Results for crystals that contain phosphorus: densities of states near the Fermi level

The densities of states near the Fermi level of 7 crystals that contain phosphorus were computed with Quantum ESPRESSO 7.5, using PBE, and are shown in the following table. We took the crystal structures from an earlier relaxation with PBEsol. The mean atomic mass column needs no calculation, since it follows from the formula alone.

\begin{tabular}{lrrr}
\hline
crystal & structure & DOS within 0.2 eV of the Fermi level (states/eV per atom) & mean atomic mass (u) \\
\hline
CrP & Pnma & 0.809 & 41.5 \\
NiWP2 & P-3m1 & 0.238 & 76.1 \\
Ta2AsP & P-6m2 & 0.157 & 116.9 \\
ScP & P6\_3/mmc & 0.149 & 38.0 \\
TaP & WC type & 0.143 & 106.0 \\
TlSbPBr & R3m & 0.117 & 109.3 \\
GeSnPCl & R3m & 0.085 & 64.4 \\
\hline
\end{tabular}

The density of states near the Fermi level ranges from 0.085 states/eV per atom for GeSnPCl to 0.809 states/eV per atom for CrP. In this table, the density of states near the Fermi level and the mean atomic mass show no clear relation.